Calculations with r2SCAN in VASP provide the net spin moment per atom and band gap on the k-point mesh of the 13 crystals that contain manganese compiled below. The calculations used structures previously relaxed with PBE+U. Zero stands for any gap under 0.1 eV. The mean atomic mass is not a result of the calculations but follows directly from the chemical formula.

```
crystal       structure  net moment per atom (μB)  mean atomic mass (u)  gap on the k-point mesh (eV)
MnNi2Cu3O6        P-3m1                      0.50                 38.25                           0.0
BaMn3Sn4O12        Im-3                      0.25                 48.45                           0.0
Cs6MnFeO5            Cm                      0.08                 76.02                           0.8
KMnAl10O17          R3m                      0.14                 21.93                           0.0
Mn2Bi2O7           C2/m                      0.76                 58.17                           0.0
Cs2RbMn2F7       I4/mmm                      0.00                 49.51                           3.7
Ca2Mn2Ni5F18        P-1                      0.15                 30.57                           2.3
Ba2MnB2O6          R-3m                      0.00                 40.66                           3.5
VMnHgO4            Cmcm                      0.00                 52.92                           0.2
BaMn4Ni3O12         R-3                      0.90                 36.26                           0.0
Na4Mn3ZnF12       Im-3m                      0.25                 27.51                           1.5
Mn4CoHgO8         F-43m                      0.93                 43.38                           0.0
MgZr2MnO6            R3                      0.00                 35.77                           3.2
```

For the majority of entries, a larger net spin moment per atom is accompanied by a smaller band gap on the k-point mesh. Ca2Mn2Ni5F18 and VMnHgO4 run counter to this trend. The net spin moment per atom is 0.15 μB for Ca2Mn2Ni5F18 and 0.00 μB for VMnHgO4, whereas the band gap on the k-point mesh is 2.3 eV and 0.2 eV, so that the band gap on the k-point mesh of Ca2Mn2Ni5F18 is larger despite its larger net spin moment per atom. Likewise, Na4Mn3ZnF12 has a larger net spin moment per atom than KMnAl10O17 (0.25 μB and 0.14 μB, respectively), while the band gap on the k-point mesh of Na4Mn3ZnF12 (1.5 eV) is larger than that of KMnAl10O17 (0.0 eV).